### Calculated bulk modulus and elastic constant C33 of crystals of space group P4/mmm

For 14 crystals of space group P4/mmm, the bulk modulus and elastic constant C33 were calculated with SevenNet-l3i5 using SevenNet 0.13.0. The results are given in the table below.

| crystal | bulk modulus (GPa) | C33 (GPa) |
|---|---|---|
| NaEuTl2 | 23.3 | 34 |
| In2Pd | 62.9 | 111 |
| Sr2Ti2O5 | 116.0 | 127 |
| TiTaAl5Co | 124.7 | 169 |
| TiGaCu6 | 136.8 | 160 |
| ZrSn2PbO6 | 139.1 | 237 |
| Ba2NbFeO6 | 140.0 | 193 |
| Ca2ZrTiO6 | 166.7 | 326 |
| Al2NiRu | 173.0 | 211 |
| KRu2BiO6 | 180.4 | 278 |
| MnPt | 197.3 | 260 |
| Al4CoRhIr2 | 200.1 | 253 |
| HfCoPt6 | 236.2 | 313 |
| TiTaRu2 | 257.9 | 301 |

The bulk modulus ranged from 23.3 GPa for NaEuTl2 to 257.9 GPa for TiTaRu2. On the whole, the bulk modulus and the elastic constant C33 rose together: crystals whose bulk modulus was higher mostly also had a higher elastic constant C33.

An exception was Al4CoRhIr2, whose bulk modulus of 200.1 GPa exceeded the 166.7 GPa of Ca2ZrTiO6, while its elastic constant C33 of 253 GPa was lower than the 326 GPa of Ca2ZrTiO6. The 3 crystals that contain ruthenium had a mean bulk modulus of 203.8 GPa, compared with 140.3 GPa for the remainder.

Whether all of these crystals can actually be made was not addressed by the calculations, and some of them exist only on paper.